Results for crystals of space group Im-3m: Debye temperature, Grüneisen parameter and linear thermal expansion coefficient at 300 K

For 9 crystals of space group Im-3m, the following table gives the Debye temperature, Grüneisen parameter and linear thermal expansion coefficient at 300 K as calculated with PBEsol in VASP 6.6.1.

```
crystal,elastic Debye temperature (K),Grüneisen parameter at 300 K,linear thermal expansion at 300 K (×10⁻⁶/K)
Al4CoRu3,546,1.8,8.12
ScTi3Ru4,480,1.7,7.09
RuOs3Si4,463,2.3,7.24
Al4RuOs3,447,1.9,7.38
Sc3TiRu4,415,1.8,8.56
Nb7Au,347,1.9,7.46
Sc4Cu3Ag,339,1.7,14.00
Y4Cd3Hg,222,1.5,12.93
Y4CdHg3,200,1.7,13.38
```

The Debye temperature is highest for Al4CoRu3, at 546 K, and lowest for Y4CdHg3, at 200 K. The table shows a general tendency for the Debye temperature to decrease as the linear thermal expansion coefficient at 300 K increases, although not in every case. Compared with RuOs3Si4, Al4CoRu3 has a larger linear thermal expansion coefficient at 300 K, 8.12 ×10⁻⁶/K against 7.24 ×10⁻⁶/K, but a Debye temperature that is higher, 546 K against 463 K. Splitting the table, we find a mean Debye temperature of 470 K for the 5 crystals that contain ruthenium and of 277 K for the rest.